## How crystals of three elements compare in formation energy and net spin moment per atom

For 13 crystals of three elements, we calculate the formation energy and net spin moment per atom with PBE, running the calculations in VASP 6.6.1, and collect the results in the table below. The mean atomic mass does not come from the calculations. It follows directly from the chemical formula.

| crystal | structure | mean atomic mass (u) | formation energy (eV/atom) | net moment per atom (μB) |
|---|---|---|---|---|
| MgRuO3 | R-3 | 34.67 | -1.622 | 0.40 |
| HfVS4 | Pc | 59.61 | -1.030 | 0.17 |
| Zr2Co3Ge | P6_3/mmc | 71.98 | -0.501 | 0.00 |
| Zr3V3C | Fd-3m | 62.64 | -0.210 | 0.00 |
| Mn3ZnC | Pm-3m | 48.44 | -0.073 | 1.40 |
| Co2NiPt | Pmmm | 92.91 | -0.041 | 1.16 |
| Cd4NiCu | P6_222 | 95.31 | -0.006 | 0.00 |
| Cd3FeNi2 | Fd-3m | 85.08 | -0.004 | 0.59 |
| V2IrC2 | Cmcm | 63.63 | 0.047 | 0.00 |
| Nb10Cr3Si | P6_3/mmc | 79.51 | 0.077 | 0.00 |
| Ba2Ca3Co9 | R3m | 66.09 | 0.217 | 0.86 |
| CoNiW2 | P4/mmm | 121.33 | 0.240 | 0.26 |
| ZnFe2Pd | Pmm2 | 70.87 | 0.242 | 0.00 |

The mean atomic masses scatter without a clear trend when we order the crystals by net spin moment per atom.